Calculated electron affinity and ionisation energy of sheets that contain tellurium

Calculated values (PW91, GPAW 26.7.0) of the electron affinity and ionisation energy are tabulated for 6 sheets that contain tellurium. Prior to these calculations, all structures had been relaxed with PBEsol.

| crystal | electron affinity (eV) | ionisation energy (eV) |
|---|---|---|
| HfTeSe | 5.17 | 5.338 |
| Hf4TeSe3S4 | 4.99 | 5.366 |
| Bi2Sb2TeSe5 | 4.72 | 5.426 |
| BiSb3Te6 | 4.30 | 5.070 |
| GeSnBi4Te8 | 4.29 | 4.936 |
| BiSbTe3 | 4.11 | 4.958 |

The electron affinity of HfTeSe, 5.17 eV, is the largest electron affinity in the table. At the other end stands BiSbTe3 with 4.11 eV. As a rule, the ionisation energy rises with the electron affinity in this table.

An exception is HfTeSe: its electron affinity is larger than that of Bi2Sb2TeSe5 (5.17 eV against 4.72 eV), yet its ionisation energy is lower (5.338 eV against 5.426 eV). Mean electron affinity: 4.96 eV for the 3 crystals that contain selenium, 4.23 eV for all others.